Calculated minimum direct gaps of crystals of three elements

We report the minimum direct gaps of 15 crystals of three elements, calculated at the PBE+D2 level with ABINIT 10.8.3. Prior to these calculations, the geometries were relaxed using PBE. The formula alone determines the mean atomic mass listed in the table.

<table>
<tr><th>crystal</th><th>minimum direct gap (eV)</th><th>mean atomic mass (u)</th></tr>
<tr><td>GaSbN2 (P3m1)</td><td>0.7</td><td>55</td></tr>
<tr><td>Al3InO6 (R3)</td><td>3.6</td><td>29</td></tr>
<tr><td>NaHO (Cmcm)</td><td>2.8</td><td>13</td></tr>
<tr><td>YGaN2 (P3m1)</td><td>1.1</td><td>47</td></tr>
<tr><td>Mg3ZnO4 (P4/mmm)</td><td>3.3</td><td>25</td></tr>
<tr><td>ScGaN2 (P3m1)</td><td>2.2</td><td>36</td></tr>
<tr><td>MgGeN2 (R-3m)</td><td>2.7</td><td>31</td></tr>
<tr><td>YAl3O6 (R3)</td><td>5.0</td><td>27</td></tr>
<tr><td>GaAlN2 (P3m1)</td><td>2.7</td><td>31</td></tr>
<tr><td>GaInN2 (P3m1)</td><td>0.3</td><td>53</td></tr>
<tr><td>ScAl3O6 (R3)</td><td>5.2</td><td>22</td></tr>
<tr><td>NaMgSb (P4/nmm)</td><td>1.1</td><td>56</td></tr>
<tr><td>CdZnS2 (P-4m2)</td><td>1.4</td><td>60</td></tr>
<tr><td>ZnCdTe2 (P-4m2)</td><td>0.7</td><td>108</td></tr>
<tr><td>ZnCdSe2 (P-4m2)</td><td>0.7</td><td>84</td></tr>
</table>

A higher mean atomic mass mostly goes with a smaller minimum direct gap, though not in every case. For YAl3O6 and NaHO, the trend is reversed: 27 u against 13 u in mean atomic mass, but 5.0 eV against 2.8 eV in minimum direct gap, so the minimum direct gap of YAl3O6 is larger.